### Crystals of four elements: calculated maximum zone-centre phonon frequency without LO shift, formation energy and density

We calculated the maximum zone-centre phonon frequency without LO shift, formation energy and density of 11 crystals of four elements with MACE-MPA-0 as implemented in MACE, and the table that follows reports the values obtained.

```
crystal,structure,"max. phonon at Γ, no LO shift (cm⁻¹)",formation energy (eV/atom),density (g/cm³)
HgSiBiN,P3m1,726.63,0.4424,8.01
Ga3In3B2N8,P3m1,1045.12,-0.0570,6.07
Ca3HfAs2C,P-6m2,474.38,-0.4401,4.35
ZnHgSeO,P3m1,338.39,-0.4793,7.79
Ni6IrRuSi8,Pm,398.12,-0.5427,7.13
Zn5TeSeS3,R3m,302.93,-0.6896,4.61
InCuSn2O6,Pmm2,606.01,-1.3118,5.82
Ba2Sn2SO5,Pmmm,555.20,-1.9498,6.20
La3ScCl4O4,I4mm,562.45,-3.2274,4.88
Sr3ZrTiO7,I4mm,707.25,-3.2396,4.92
Lu2TiNbO7,Cm,647.50,-3.3440,6.04
```

The maximum zone-centre phonon frequency without LO shift of Ga3In3B2N8, 1045.12 cm⁻¹, is the highest in the set, whereas that of Zn5TeSeS3, 302.93 cm⁻¹, is the lowest. Across this table, the maximum zone-centre phonon frequency without LO shift and the density show no clear relation to each other. It should be kept in mind that such calculations cannot tell whether each of these crystals can be made, and several are known only on paper.